## Volume per atom and formation energy in a set of crystals that contain molybdenum

We calculated the volume per atom and formation energy of 7 crystals that contain molybdenum with PET-MAD-S 1.6, using UPET, and the results are collected in the table.

| crystal | volume per atom (Å³) | formation energy (eV/atom) |
|---|---|---|
| W3Mo (P2/m) | 15.876 | -0.01 |
| TaWMo (Cmmm) | 16.453 | -0.06 |
| PtIrMo6 (P-4m2) | 15.403 | -0.09 |
| Ti2Al10W3Mo (P4mm) | 15.228 | -0.21 |
| ZrMoC (P31m) | 14.461 | -0.49 |
| MoP (P6_3/mmc) | 14.423 | -0.69 |
| VMo3N4 (P2/m) | 9.710 | -0.69 |

On the whole, crystals with a larger volume per atom also have a higher formation energy, though the pattern is not without exceptions. The tendency does not always hold. For TaWMo the volume per atom is 16.453 Å³, for W3Mo it is 15.876 Å³. The formation energy of TaWMo is -0.06 eV/atom, which is lower than the -0.01 eV/atom of W3Mo.